15 films that contain titanium are listed below with their mean nearest-neighbour distance, density of states near the Fermi level and surface energy. All values were calculated with PBEsol in the unnamed plane-wave code.

| crystal | crystal structure | film | mean nearest-neighbour distance (Å) | DOS within 0.2 eV of the Fermi level (states/eV per atom) | surface energy (J/m²) |
|---|---|---|---|---|---|
| Ti2BC(010) | P2_1/m | 9.1 Å | 1.9792 | 0.513 | 3.69 |
| TiV2C2(11-20) | R-3m | 8.8 Å | 1.9677 | 0.605 | 3.57 |
| TiTa4Mo5(110) | P4/mmm | 9.0 Å | 2.6858 | 0.934 | 2.82 |
| Ti2CS(11-20) | P6_3/mmc | 6.3 Å | 2.1398 | 0.526 | 2.55 |
| Ti3Al2Mo(10-10) | P-3m1 | 7.7 Å | 2.6448 | 0.963 | 2.43 |
| Ti2InC(11-20) | P6_3/mmc | 4.7 Å | 2.2477 | 0.857 | 2.39 |
| HfTiN(100) | Cmmm | 13.9 Å | 2.1088 | 0.614 | 2.31 |
| TiTaAl4(010) | Amm2 | 3.9 Å | 2.7295 | 0.709 | 2.01 |
| HfTi(010) | Cm | 7.6 Å | 2.8233 | 1.118 | 2.00 |
| Ti3AlN4(11-20) | P3m1 | 6.4 Å | 1.8764 | 0.420 | 1.77 |
| ZrTi5N6(100) | C2/m | 6.4 Å | 2.0789 | 0.367 | 1.71 |
| Ti2SeS(11-20) | P-6m2 | 11.5 Å | 2.4241 | 0.788 | 1.31 |
| TiSnSe(11-20) | P3m1 | 8.4 Å | 2.5636 | 0.839 | 1.01 |
| TiWO4(100) | Cmmm | 13.3 Å | 1.9092 | 0.492 | 0.94 |
| Ba2TiMnSe6(10-10) | P-3m1 | 18.0 Å | 2.6357 | 0.326 | 0.27 |

A larger mean nearest-neighbour distance mostly goes with a higher density of states near the Fermi level in this table. Compare Ba2TiMnSe6(10-10) and TiV2C2(11-20): mean nearest-neighbour distance 2.6357 Å against 1.9677 Å, density of states near the Fermi level 0.326 states/eV per atom against 0.605 states/eV per atom. Despite the larger mean nearest-neighbour distance, Ba2TiMnSe6(10-10) has the lower density of states near the Fermi level.